# Table of band gap, density and lattice parameter a for crystals of space group P4_2/mnm

Calculations with LAK in VASP gave band gap, density and lattice parameter a for 6 crystals of space group P4_2/mnm, as tabulated below.

\begin{tabular}{lrrr}
\hline
crystal & band gap (eV) & density (g/cm³) & a (Å) \\
\hline
MgO & 4.3 & 2.7 & 5.5096 \\
PbCl2 & 3.6 & 4.4 & 6.7978 \\
PbBr2 & 3.2 & 5.1 & 7.1884 \\
SnO2 & 1.9 & 6.8 & 4.7797 \\
Ir & 0.0 & 21.5 & 4.6789 \\
BiO2 & 0.0 & 8.4 & 5.1484 \\
\hline
\end{tabular}

In most pairs of crystals, the one with the larger band gap has the lower density.